A look at point defects in crystals that contain iron through their change in volume per atom and distance to the site's neighbours

Using UPET and the PET-OMat-S method, we computed the change in volume per atom and distance to the site's neighbours for 8 point defects in crystals that contain iron, and the table gathers them in one place.

| crystal | crystal structure | defect | change in volume (%) | mean distance to neighbours (Å) |
|---|---|---|---|---|
| FeAs2 | Pnnm | 12.5% P | −2.2 | 2.33 |
| FeB4 | Pnnm | 6.25% C | −0.6 | 1.90 |
| Fe | bcc | 3.12% Li | −0.2 | 2.47 |
| Fe3Re | P6_3/mmc | Ti-doped, cell of 24 atoms | 0.1 | 2.57 |
| La3FeO6 | Cmc2_1 | 8.33% N | 0.3 | 1.81 |
| Ga3Fe | P4_2/mnm | 12.5% Cu | 0.9 | 2.55 |
| FeCo | CsCl type | 12.5% Sc | 4.2 | 2.57 |
| FeNiB2 | Pmc2_1 | 25% S | 23.9 | 1.99 |

Among these crystals, no consistent link between the distance to the site's neighbours and the change in volume per atom stands out.